Listed are 6 point defects in crystals that contain bromine with their gap between filled and empty levels and maximum atomic spin moment, as calculated with PBE+D3(BJ) in CP2K 2026.2. The crystal structures were relaxed beforehand with PBEsol.

<table>
<tr><th>crystal</th><th>crystal structure</th><th>defect</th><th>gap between filled and empty levels (eV)</th><th>max. spin moment of an atom (μB)</th></tr>
<tr><td>Sr2H2BrCl</td><td>P4mm</td><td>H vacancy, cell of 23 atoms</td><td>0.92</td><td>0.29</td></tr>
<tr><td>BaIBr</td><td>–</td><td>I vacancy, sheet, cell of 35 atoms</td><td>0.64</td><td>0.33</td></tr>
<tr><td>La2Br3Cl3</td><td>Pm</td><td>16.7% Se</td><td>0.42</td><td>0.81</td></tr>
<tr><td>CdSbS2Br</td><td>C2/m</td><td>16.7% Si</td><td>0.27</td><td>0.52</td></tr>
<tr><td>BaBrF</td><td>P4/nmm</td><td>12.5% Te</td><td>0.00</td><td>0.77</td></tr>
<tr><td>Cs2SnBr6</td><td>Fm-3m</td><td>16.7% Se</td><td>0.00</td><td>0.85</td></tr>
</table>

Among these crystals the maximum atomic spin moment is largest for Cs2SnBr6 with 16.7% Se (0.85 μB) and smallest for the H vacancy in Sr2H2BrCl (0.29 μB). A larger maximum atomic spin moment tends to go with a smaller gap between filled and empty levels. The tendency does not hold for La2Br3Cl3 with 16.7% Se and CdSbS2Br with 16.7% Si: the maximum atomic spin moment of La2Br3Cl3 with 16.7% Se is larger (0.81 μB against 0.52 μB), while its gap between filled and empty levels is larger (0.42 eV against 0.27 eV).